## Crystals of three elements and their maximum atomic spin moment and volume per atom

We calculate the maximum atomic spin moment and volume per atom of 14 crystals of three elements with PBE+U in VASP 6.6.1, and the following table reports the results. The column of mean atomic masses follows from the formulas and owes nothing to the calculations.

<table>
<tr><th>crystal</th><th>structure</th><th>max. spin moment of an atom (μB)</th><th>mean atomic mass (u)</th><th>volume per atom (Å³)</th></tr>
<tr><td>Eu3CrC3</td><td>P6_3/m</td><td>6.64</td><td>78</td><td>20.4</td></tr>
<tr><td>Cr3CdO7</td><td>R-3</td><td>2.24</td><td>35</td><td>12.7</td></tr>
<tr><td>GdCu5Ag</td><td>R-3m</td><td>6.94</td><td>83</td><td>15.6</td></tr>
<tr><td>V7AgO12</td><td>C2/m</td><td>1.91</td><td>33</td><td>10.8</td></tr>
<tr><td>K2Mn9O19</td><td>C2/m</td><td>3.49</td><td>29</td><td>11.9</td></tr>
<tr><td>Li4MnF8</td><td>P2</td><td>2.98</td><td>18</td><td>11.6</td></tr>
<tr><td>EuCu9Ag2</td><td>P6_3/mmc</td><td>6.70</td><td>78</td><td>14.9</td></tr>
<tr><td>Rb2Cr6O13</td><td>C2/m</td><td>2.58</td><td>33</td><td>12.9</td></tr>
<tr><td>V2Fe3O8</td><td>Cmce</td><td>3.73</td><td>31</td><td>12.0</td></tr>
<tr><td>Cr3Co9O16</td><td>C222</td><td>3.00</td><td>34</td><td>10.5</td></tr>
<tr><td>Cr2TeO6</td><td>P4_2/mnm</td><td>2.90</td><td>36</td><td>10.9</td></tr>
<tr><td>Eu6Mg23C</td><td>Fm-3m</td><td>6.75</td><td>49</td><td>26.5</td></tr>
<tr><td>TlFeF4</td><td>C2/c</td><td>4.41</td><td>56</td><td>16.2</td></tr>
<tr><td>Mn2SbO4</td><td>P-1</td><td>4.60</td><td>42</td><td>15.5</td></tr>
</table>

Crystals with a larger volume per atom mostly have a larger maximum atomic spin moment as well. Compare Cr3CdO7 with Cr3Co9O16. The volume per atom of Cr3CdO7 is larger (12.7 Å³ against 10.5 Å³), while its maximum atomic spin moment is smaller (2.24 μB against 3.00 μB).